We calculated the density of states near the Fermi level, defect formation energy and maximum shift of a host atom of 11 point defects in crystals that contain nitrogen with r2SCAN, using VASP. The values are collected below.

\begin{tabular}{lrrrrr}
\hline
crystal & crystal structure & defect & DOS within 0.4 eV of the Fermi level (states/eV per atom) & defect formation energy (eV) & max. shift of a host atom (Å) \\
\hline
Ta3WN4 & P-6m2 & Ta-on-W antisite, cell of 32 atoms & 0.206 & -2.843 & 0.016 \\
YIn3N4 & Pm-3m & In-on-Y antisite, cell of 32 atoms & 0.156 & 3.708 & 0.042 \\
ZrTiCN & R3m & Ti-on-Zr antisite, cell of 28 atoms & 0.299 & 0.159 & 0.064 \\
TiNbN2 & I4\_1/amd & Nb-on-Ti antisite, cell of 32 atoms & 0.455 & 1.654 & 0.067 \\
Hf4C3N & Pm-3m & N vacancy, cell of 31 atoms & 0.194 & 4.435 & 0.082 \\
Ba3LiN & P6\_3/mmc & Li vacancy, cell of 29 atoms & 0.756 & 0.358 & 0.088 \\
HfTa2Nb3N6 & Amm2 & Nb vacancy (site 1 of 3), cell of 23 atoms & 0.251 & 1.664 & 0.094 \\
Hf3CN2 & C2/m & Hf vacancy (site 1 of 4), cell of 23 atoms & 0.167 & 3.776 & 0.127 \\
W4MoN5 & P-6m2 & N vacancy (site 3 of 3), cell of 39 atoms & 0.466 & 0.178 & 0.128 \\
TaNbCN & R3m & O interstitial, cell of 29 atoms & 0.290 & 0.495 & 0.349 \\
Al2PN & R-3m & Al vacancy, cell of 27 atoms & 0.109 & -1.689 & 0.617 \\
\hline
\end{tabular}

Knowing the density of states near the Fermi level of a crystal in this table says little about its maximum shift of a host atom. The Al vacancy in Al2PN has the largest maximum shift of a host atom, at 0.617 Å. The Ta-on-W antisite in Ta3WN4 has the smallest, at 0.016 Å.

Defect energies are given for neutral defects, with atoms exchanged with the pure elements.